This entry collects calculated values of the band gap, effective hole mass and effective electron mass for 6 crystals that contain silver. All calculations were carried out in SIESTA at the PBEsol level. The structural parameters on which these values rest were obtained in an earlier relaxation with HSE06.

| crystal | band gap (eV) | hole mass (mₑ) | electron mass (mₑ) |
|---|---|---|---|
| Zn4AlGaAg2Se8 (Amm2) | 0.9 | 0.252 | 0.1 |
| Zn2AlAgSe4 (I-42m) | 1.1 | 0.297 | 0.1 |
| InAg2BS4 (I-4) | 1.1 | 0.753 | 0.2 |
| GaAg2BS4 (I-4) | 1.7 | 0.811 | 0.2 |
| Ag2WO4 (spinel) | 1.6 | 2.231 | 0.7 |
| Ag4WMoO8 (F-43m) | 1.7 | 2.206 | 0.8 |

With 2.231 mₑ, Ag2WO4 shows the largest effective hole mass of the set, while Zn4AlGaAg2Se8, with 0.252 mₑ, shows the smallest. Taken as a whole, the data suggest that a larger effective electron mass is usually accompanied by a larger effective hole mass. One departure from this pattern concerns Ag4WMoO8 and Ag2WO4. The effective electron mass of Ag4WMoO8 is larger (0.8 mₑ against 0.7 mₑ), while its effective hole mass is smaller (2.206 mₑ against 2.231 mₑ).